**Calculated values of effective electron mass and energy above the bulk for sheets that contain selenium**

We calculated the effective electron mass and energy above the bulk of 8 sheets that contain selenium with PBE+D3(BJ) in GPAW 26.7.0. The table reports the results.

| crystal | form | electron mass (mₑ) | energy above the bulk (J/m²) |
|---|---|---|---|
| Ga2InSe2S | single layer | 0.198 | 0.29 |
| Ga3InSe4 | single layer | 0.162 | 0.30 |
| GaSe | 3 layers | 0.134 | 0.30 |
| GaIn3Se3S | 2 layers | 0.165 | 0.31 |
| In4TeSe2S | 2 layers | 0.168 | 0.31 |
| Bi2TeSe2 | 2 layers | 0.093 | 0.43 |
| BiSbTeSe2 | 2 layers | 0.095 | 0.43 |
| WMoSe4 | 4 layers | 0.729 | 0.59 |

Within this set, knowing the effective electron mass of a crystal says little about its energy above the bulk. The 4 crystals that contain gallium have a mean energy above the bulk of 0.30 J/m². The others average 0.44 J/m². At 0.59 J/m², the energy above the bulk of WMoSe4 is the highest in the table. At the other end stands Ga2InSe2S, with 0.29 J/m².